## Crystals that contain nitrogen and their calculated density, bulk modulus and mean nearest-neighbour distance

This table covers 17 crystals that contain nitrogen. For each crystal it gives the density, bulk modulus and mean nearest-neighbour distance. The values come from calculations with PET-OMat-S, run in UPET 0.3.1.

| crystal | density (g/cm³) | bulk modulus (GPa) | mean nearest-neighbour distance (Å) |
|---|---|---|---|
| Al4SbPN2 (Pmm2) | 3.635 | 103.61 | 2.15 |
| TiAlN2 (P3m1) | 3.715 | 190.82 | 1.94 |
| Sc2AlInN4 (P3m1) | 4.287 | 140.37 | 2.04 |
| Sc3Al2InN6 (C2) | 4.978 | 200.86 | 2.14 |
| AlGaSbN (Pm) | 5.173 | 78.92 | 2.14 |
| Lu2Sc6CN (Fm-3m) | 5.270 | 77.72 | 2.51 |
| GaIn2As2N (P3m1) | 5.623 | 63.31 | 2.32 |
| HfSi3Ge2N8 (Cm) | 6.201 | 220.20 | 1.88 |
| GaInN2 (P-4m2) | 6.388 | 140.33 | 2.04 |
| SiGe2Sn3N8 (Cm) | 6.543 | 180.92 | 1.98 |
| Y3In4N7 (C2/m) | 7.101 | 151.28 | 2.37 |
| ZrTi2Mo2N5 (C2/m) | 7.172 | 263.33 | 2.09 |
| ZrNb7N8 (P2/m) | 7.901 | 276.54 | 2.20 |
| Zr3Hf2TiC2N4 (Amm2) | 8.800 | 237.93 | 2.25 |
| Hf3Ti5N8 (P2/m) | 8.800 | 253.12 | 2.16 |
| TaNb4C2N3 (P-6m2) | 9.055 | 293.68 | 2.25 |
| ZrHf2CN2 (C2/m) | 11.133 | 237.94 | 2.27 |

The table shows a tendency. The bulk modulus mostly grows with the density. GaIn2As2N and TiAlN2 form an exception. GaIn2As2N has the higher density of the two, with 5.623 g/cm³ against 3.715 g/cm³. Its bulk modulus, however, is lower, with 63.31 GPa against 190.82 GPa. No crystal in the table has a bulk modulus above that of TaNb4C2N3, which is 293.68 GPa. None has a bulk modulus below that of GaIn2As2N, which is 63.31 GPa.